All values in the following table come from r2SCAN calculations in VASP and give the lattice parameter b, lattice parameter c and effective electron mass of 8 crystals of space group P2_1/m that contain nitrogen.

| crystal | b (Å) | c (Å) | electron mass (mₑ) |
|---|---|---|---|
| Si2GeN4 | 2.966 | 7.782 | 0.419 |
| GeSn2N4 | 3.312 | 8.613 | 0.150 |
| HfSn2N4 | 3.467 | 8.787 | 0.313 |
| Ge2SnN4 | 3.191 | 8.345 | 0.201 |
| LaCBrN2 | 4.082 | 7.831 | 1.974 |
| YGa2N3 | 3.173 | 8.621 | 0.258 |
| Si2PbN4 | 3.080 | 8.300 | 0.433 |
| Si2SnN4 | 3.054 | 8.095 | 0.410 |

- There is a general tendency for the lattice parameter c to be smaller in crystals whose effective electron mass is larger, with some exceptions.
- One exception to this is HfSn2N4, which has a larger effective electron mass than GeSn2N4 (0.313 mₑ against 0.150 mₑ), yet its lattice parameter c of 8.787 Å is larger than the 8.613 Å of GeSn2N4.
- Moving down the group in the series Si2GeN4 0.419 mₑ, Si2SnN4 0.410 mₑ, Si2PbN4 0.433 mₑ, the effective electron mass does not change monotonically.
- The largest effective electron mass in the table belongs to LaCBrN2 (1.974 mₑ), and the smallest to GeSn2N4 (0.150 mₑ).